For 9 crystals with the hcp structure we calculated the lattice parameter c, mean nearest-neighbour distance, density and density of states near the Fermi level with optB88-vdW in VASP 6.6.1, and the table collects those values.

| crystal | c (Å) | mean nearest-neighbour distance (Å) | density (g/cm³) | DOS within 0.2 eV of the Fermi level (states/eV per atom) |
|---|---|---|---|---|
| Y | 5.62 | 3.5029 | 4.624 | 1.98 |
| La | 6.06 | 3.7192 | 6.300 | 1.92 |
| Lu | 5.38 | 3.3551 | 10.348 | 1.63 |
| Nb | 5.26 | 2.8723 | 8.214 | 1.44 |
| Zr | 5.16 | 3.1785 | 6.555 | 1.14 |
| Re | 4.48 | 2.7578 | 20.579 | 0.83 |
| Hf | 5.03 | 3.1160 | 13.409 | 0.82 |
| In | 5.43 | 3.3623 | 6.881 | 0.47 |
| Be | 3.57 | 2.2132 | 1.885 | 0.06 |

So density of states near the Fermi level and lattice parameter c tend to rise together, and a higher density of states near the Fermi level generally means a larger lattice parameter c. If you compare Zr with In, it goes against the trend. Zr has the higher density of states near the Fermi level (1.14 states/eV per atom against 0.47 states/eV per atom), and still its lattice parameter c (5.16 Å) is smaller than that of In (5.43 Å).